**The formation energy, density and band gap of crystals that contain oxygen**

Calculations with PBE+D3(BJ), run in VASP 6.6.1, supply the formation energy, density and band gap of the 7 crystals that contain oxygen in the table.

\begin{tabular}{lrrrr}
\hline
crystal & structure & formation energy (eV/atom) & density (g/cm³) & band gap (eV) \\
\hline
Au2Hg2O5 & P-3m1 & 0.11 & 11.92 & 0.000 \\
ScTaTe2O2 & P3m1 & -1.55 & 7.47 & 0.000 \\
Sb2Te2O & C2/m & -0.48 & 6.50 & 0.000 \\
CuSn5O6 & P4mm & -1.19 & 6.23 & 0.000 \\
ZnCu3O4 & I4mm & -0.53 & 5.63 & 0.000 \\
TiZnO3 & C2/m & -2.31 & 4.66 & 2.908 \\
SnO2 & P6\_222 & -1.28 & 3.65 & 1.882 \\
\hline
\end{tabular}

The table shows a tendency for the density to decrease as the band gap increases. TiZnO3 and SnO2 run against this trend: TiZnO3 has the larger band gap (2.908 eV against 1.882 eV), yet its density is higher, 4.66 g/cm³ against 3.65 g/cm³.